The table below lists the effective hole mass and band gap of 15 crystals of space group Cm, as calculated with PBE in GPAW 26.7.0. It should be kept in mind that the mean atomic mass depends only on the formula and is not a computed result.

| crystal | hole mass (mₑ) | mean atomic mass (u) | band gap (eV) |
|---|---|---|---|
| Sc3Al3In2N8 | 0.509 | 34.84 | 1.88 |
| TaNb3N4O4 | 1.876 | 48.31 | 1.73 |
| K6BiSbS8 | 1.606 | 51.36 | 1.27 |
| Al5InAs2P4 | 0.274 | 43.62 | 1.12 |
| Al2Ga3As4P | 0.153 | 59.38 | 1.02 |
| Zn2CdSe2S | 0.246 | 72.20 | 0.97 |
| Al3Ga4As7 | 0.126 | 63.16 | 0.80 |
| ZnBe2Cd4HgSe8 | 0.229 | 85.34 | 0.69 |
| Mg3SnPb2Se3S3 | 0.289 | 78.26 | 0.67 |
| AlGa2B3P6 | 0.290 | 32.06 | 0.61 |
| Hf2Pt2SeS7 | 1.144 | 87.54 | 0.59 |
| LuTa2AlSe8 | 0.535 | 99.63 | 0.53 |
| TaNbSe5 | 1.143 | 95.53 | 0.50 |
| Si7Ge8Sn | 0.117 | 56.02 | 0.39 |
| BiSbTe2Se | 0.301 | 132.98 | 0.36 |

At one end of the range lies Sc3Al3In2N8, whose band gap of 1.88 eV is the largest in the table. At the other end lies BiSbTe2Se, with 0.36 eV. If the crystals are compared pairwise, the one with the larger band gap mostly has the lower mean atomic mass. An exception to this is found in Al2Ga3As4P and AlGa2B3P6. The band gap of Al2Ga3As4P is larger (1.02 eV against 0.61 eV), yet its mean atomic mass is higher, at 59.38 u compared with 32.06 u. A mean band gap of 0.62 eV is obtained for the 7 crystals that contain selenium, and one of 1.10 eV for the rest.